**Maximum gap near the Fermi level and maximum shift of a host atom of nitrogen vacancies, calculated values**

The following table holds 12 nitrogen vacancies together with their maximum gap near the Fermi level and maximum shift of a host atom, all calculated by me with PBE in VASP.

| crystal | crystal structure | defect | max. gap near the Fermi level (eV) | max. shift of a host atom (Å) |
|---|---|---|---|---|
| Al3InN4 | P3m1 | N vacancy (site 1 of 4), cell of 31 atoms | 1.39 | 0.053 |
| Sc2GaN3 | P-3m1 | N vacancy (next to 3 Ga and 3 Sc), cell of 23 atoms | 0.21 | 0.057 |
| Si3Ge3N8 | P31c | N vacancy (next to 3 Si), cell of 27 atoms | 2.23 | 0.059 |
| Sc5InN6 | P2/m | N vacancy (site 4 of 4), cell of 23 atoms | 0.29 | 0.078 |
| Ga5InN6 | P3m1 | N vacancy (site 1 of 6), cell of 35 atoms | 1.07 | 0.108 |
| Sc3In2N5 | C2/m | N vacancy (next to 4 In and 2 Sc), cell of 29 atoms | 0.61 | 0.119 |
| YScAlN3 | Pm | N vacancy (site 3 of 6), cell of 23 atoms | 0.26 | 0.123 |
| Y3Sc2AlN6 | P3m1 | N vacancy (site 5 of 6), cell of 35 atoms | 0.62 | 0.125 |
| Al4GaInN6 | P3m1 | N vacancy (site 6 of 6), cell of 35 atoms | 1.17 | 0.183 |
| LiYNCl | R3m | N vacancy, cell of 27 atoms | 1.48 | 0.293 |
| Al5InN6 | Cm | N vacancy (site 5 of 6), cell of 35 atoms | 1.98 | 0.320 |
| AgNO3 | R3c | N vacancy, cell of 39 atoms | 0.65 | 1.320 |

No clear tendency links the maximum gap near the Fermi level to the maximum shift of a host atom among these crystals. Among these crystals, the maximum shift of a host atom of the N vacancy in AgNO3 is largest, at 1.320 Å, while that of the N vacancy in Al3InN4 is smallest, at 0.053 Å.